## Calculated volume per atom, minimum optical phonon frequency and maximum zone-centre phonon frequency without LO shift of crystals that contain sodium

Calculations with SevenNet-0 in SevenNet gave the volume per atom, minimum optical phonon frequency and maximum zone-centre phonon frequency without LO shift listed here for 13 crystals that contain sodium.

```
crystal	structure	volume per atom (Å³)	min. optical phonon at Γ (cm⁻¹)	max. phonon at Γ, no LO shift (cm⁻¹)
Na3I2Cl	P-3m1	30.5	39.65	166.62
NaAlTe2	P3m1	35.5	34.44	334.23
Na2LiSbO4	P-6m2	13.5	27.14	787.41
Ba2Na4SrCaBi4	C2/m	34.3	25.98	156.78
Na2AlNiF7	Imma	12.2	-34.27	566.30
Ba2NaRuO6	Fm-3m	14.6	-34.41	687.87
NaLaZr2O6	Imm2	13.9	-41.23	747.61
NaZnHF2	Pmmm	11.4	-99.12	1854.53
Na2YAuCl6	Fm-3m	30.4	-101.87	300.89
NaZnHCl2	Pmmm	17.8	-109.44	1796.57
NaGaInCuO4	P3m1	13.5	-113.56	692.55
NaGdTi2O6	I-42m	11.4	-132.82	783.10
Na2Sn2O3	R-3m	18.6	-154.35	653.43
```

The mean volume per atom is 14.2 Å³ for the 6 crystals that contain oxygen and 24.6 Å³ for the others. Across the table, the volume per atom tends to be smaller in crystals whose maximum zone-centre phonon frequency without LO shift is higher. The tendency does not hold for NaZnHCl2 and Na2AlNiF7. Although the maximum zone-centre phonon frequency without LO shift of NaZnHCl2, 1796.57 cm⁻¹, is higher than that of Na2AlNiF7, 566.30 cm⁻¹, its volume per atom of 17.8 Å³ is larger than the 12.2 Å³ of Na2AlNiF7. The phonon frequencies below follow the usual convention: a negative value marks an imaginary frequency, which means the structure is unstable in this form. Calculations of this kind do not show whether all of these crystals can be made. Some exist only on paper.